Crystals of space group I4/mmm that contain zinc: Poisson's ratio, Young's modulus and longitudinal speed of sound

Below are calculated values of Poisson's ratio, Young's modulus and longitudinal speed of sound for 7 crystals of space group I4/mmm that contain zinc. The calculations used PET-OMat-S in UPET. The column of mean atomic mass comes from the formula, not from the calculations.

```
crystal	Poisson's ratio	mean atomic mass (u)	Young's modulus (GPa)	longitudinal speed of sound (km/s)
LaMn4Zn8	-0.03	67.8	82.4	3.3
BaZn2B2	0.22	57.9	96.3	4.5
Zn4NiCu3	0.36	63.9	104.2	4.5
MgHf4ZnI2N6	0.28	81.5	146.6	4.6
TiZn2	0.28	59.5	126.2	5.0
Zn4Ni3Cu	0.33	62.6	146.8	5.0
Zn2AlCo3	0.28	55.8	212.4	5.9
```

Sorting by Young's modulus roughly sorts by longitudinal speed of sound in the same direction. The match is not exact. MgHf4ZnI2N6 has a higher Young's modulus than TiZn2, at 146.6 GPa against 126.2 GPa. Yet its longitudinal speed of sound is lower, at 4.6 km/s against 5.0 km/s. The highest Young's modulus here is 212.4 GPa, for Zn2AlCo3. The lowest is 82.4 GPa, for LaMn4Zn8.